Crystals of space group Pm: calculated mean nearest-neighbour distance and density

Calculations with PBEsol in the unnamed code supply the mean nearest-neighbour distance and density of 7 crystals of space group Pm, and the table collects the results. While the other values are calculated, the mean atomic mass simply follows from the chemical formula of each crystal.

| crystal | mean atomic mass (u) | mean nearest-neighbour distance (Å) | density (g/cm³) |
|---|---|---|---|
| Cu2Ag3PdSn2 | 99.32 | 2.758 | 10.099 |
| FeCo3B4 | 34.49 | 1.952 | 7.572 |
| In2Ag2SO3 | 65.68 | 2.194 | 6.995 |
| Ga3BSb2N2 | 61.44 | 2.034 | 6.179 |
| Ga3BAs2N2 | 49.73 | 1.949 | 6.020 |
| In2Ag2S3O | 69.69 | 2.301 | 5.794 |
| Ga3BP2N2 | 38.74 | 1.953 | 4.572 |

Of all the crystals in the table, Cu2Ag3PdSn2 has the largest mean nearest-neighbour distance, at 2.758 Å, whereas Ga3BAs2N2 has the smallest mean nearest-neighbour distance, at 1.949 Å. On the whole, the mean nearest-neighbour distance and the mean atomic mass rise together: where the mean nearest-neighbour distance is larger, the mean atomic mass is mostly higher too, with some exceptions. A counterexample is provided by FeCo3B4, whose mean nearest-neighbour distance of 1.952 Å is larger than the 1.949 Å of Ga3BAs2N2, while its mean atomic mass (34.49 u) is nevertheless lower than the 49.73 u of Ga3BAs2N2. Going down a group for one element, as in Ga3BP2N2 1.953 Å, Ga3BAs2N2 1.949 Å, Ga3BSb2N2 2.034 Å, does not produce a steady trend in the mean nearest-neighbour distance.